Calculated density and volume per atom of crystals of three elements

The density and volume per atom of 12 crystals of three elements were calculated with PBE. The program was VASP. The results are in the table. Unlike the other values, the mean atomic mass follows directly from the formula. Measured volumes are usually slightly smaller than those from PBE. For this reason the calculated densities are slightly too low.

```
crystal           density (g/cm³)  volume per atom (Å³)  mean atomic mass (u)
GaAlAs2 (Pmn2_1)             4.33                23.660                  61.6
MgMnSe2 (Cm)                 3.74                26.361                  59.3
GaIn2N3 (Cc)                 6.52                14.500                  56.9
LaCo2B2 (I4/mmm)             6.97                13.264                  55.7
Nb3CN2 (Pmmn)                8.04                10.973                  53.1
Ni3PtSi8 (R-3m)              5.79                14.236                  49.7
VCoSi (Pnma)                 6.34                12.036                  46.0
Al5NiCu4 (C2/m)              5.36                13.863                  44.8
BaMgF4 (P4/mmm)              4.38                15.002                  39.6
Si5Ge2C (Pm)                 3.36                18.408                  37.2
Cr3MoO8 (Cmmm)               5.13                10.249                  31.7
GeC2N4 (Pn-3m)               1.54                23.475                  21.8
```

The volume per atom ranges from 10.249 Å³ for Cr3MoO8 to 26.361 Å³ for MgMnSe2. The density and the volume per atom mostly move in opposite ways. A crystal with a higher density usually has a smaller volume per atom. The trend has exceptions. One is GaIn2N3. Its density is 6.52 g/cm³, above the 5.13 g/cm³ of Cr3MoO8. But its volume per atom, 14.500 Å³, is larger than the 10.249 Å³ of Cr3MoO8. GaIn2N3 takes up more volume per atom than Cr3MoO8, yet it is denser. The reason is the mean atomic mass, which is 56.9 u for GaIn2N3 and 31.7 u for Cr3MoO8. Since density is this mass divided by the volume per atom, the heavier atoms decide the result. The density of GaAlAs2 is 4.33 g/cm³, close to the 4.38 g/cm³ of BaMgF4. The volume per atom, however, is 23.660 Å³ for GaAlAs2 and 15.002 Å³ for BaMgF4.